Listed below are 17 films that contain selenium, each with its electron affinity, minimum direct gap and ionisation energy, all calculated with HSE06@PBE as implemented in GPAW. These calculations start from structures that had already been relaxed with PBEsol.

```
crystal	crystal structure	film	electron affinity (eV)	minimum direct gap (eV)	ionisation energy (eV)
Pb6SeS5(100)	C2/m	12.6 Å	3.36	1.444	4.80
ZnSe(11-20)	wurtzite	4.0 Å	2.96	3.751	6.71
BiSbSe3(100)	Pnma	11.6 Å	4.08	1.494	5.49
Na2Li2TeSe(11-20)	R3m	9.4 Å	1.98	2.980	4.96
Si5Se2O8(0001)	–	9 Å, Se at the surface	3.61	3.564	7.17
CdPbSe2(11-20)	R-3m	8.3 Å	3.60	2.078	5.21
GePbSe2(110)	–	9 Å, Ge at the surface	4.41	1.133	5.54
InSe(001)	Pnnm	6.2 Å	4.57	1.444	5.83
CaSeO4(001)	I4_1/a	11.6 Å	3.46	5.504	8.97
CdSe(10-10)	wurtzite	3.7 Å	3.59	2.541	6.13
BiSeCl(001)	Pnma	11.2 Å	3.97	2.467	6.38
Ag2Se(100)	Cmcm	9.2 Å	4.05	2.162	6.17
Na3AlGeSe(010)	Ima2	20.6 Å	1.91	1.194	2.86
Mg2SeS(11-20)	R-3m	9.4 Å	3.44	2.054	5.49
Bi2Se2O(100)	P4/nmm	4.0 Å	4.17	1.872	6.04
MgPbSe2(110)	–	9 Å, Mg at the surface	3.42	2.326	5.17
AlAgSe2(110)	I-42d	4.2 Å	3.30	3.805	6.80
```

As a rule, though with some exceptions, the crystals with a larger minimum direct gap are also those with a higher ionisation energy. Na2Li2TeSe(11-20) departs from this trend. Its minimum direct gap is larger than that of Bi2Se2O(100) (2.980 eV against 1.872 eV), yet its ionisation energy is lower (4.96 eV against 6.04 eV).

A similar exception is presented by MgPbSe2(110) and InSe(001). Of the two, MgPbSe2(110) has the larger minimum direct gap (2.326 eV and 1.444 eV, respectively), while its ionisation energy of 5.17 eV is nonetheless lower than the value of 5.83 eV obtained for InSe(001). A mean ionisation energy of 7.39 eV is found for the 3 crystals that contain oxygen, as against 5.54 eV for the rest of the table.